We calculate the band gap, density and volume per atom of 12 crystals that contain aluminium with PBE+D3(BJ) in VASP and collect the values in the table below. The mean atomic mass does not come from the calculations. It follows from the formula.

```
crystal,structure,band gap (eV),density (g/cm³),mean atomic mass (u),volume per atom (Å³)
Al3B3As4P2,Amm2,0.217,3.30,39.58,19.9
Al2AsPSe4S4,P-4,1.295,3.29,50.33,25.4
Al6Te2Se3S,Cm,1.073,3.61,57.17,26.3
GaAlP2,P-4m2,1.582,3.26,39.66,20.2
Al2SnPbO6,P-3m1,0.000,6.45,47.59,12.3
AlGaAu2Se3S,P3m1,0.000,6.90,94.95,22.8
Al4SnC2,R3m,0.000,3.92,35.81,15.2
AlGaInSe2S,Cm,1.192,4.45,66.92,24.9
Al2SeS,P2_1/m,1.488,2.97,41.25,23.1
Al3In3Sb2N4,P3m1,0.000,5.95,60.41,16.9
NbAlBr2N2,Pm,1.036,4.93,51.28,17.3
AlBP2,P3m1,0.000,2.96,24.93,14.0
```

In most pairs of crystals, the one with the larger volume per atom also has the larger band gap. Al6Te2Se3S breaks the pattern relative to GaAlP2. Its volume per atom is larger (26.3 Å³ against 20.2 Å³), and still its band gap is smaller (1.073 eV against 1.582 eV). Of the crystals, 5 contain sulfur. Their mean band gap is 1.010 eV, compared with 0.405 eV for the rest.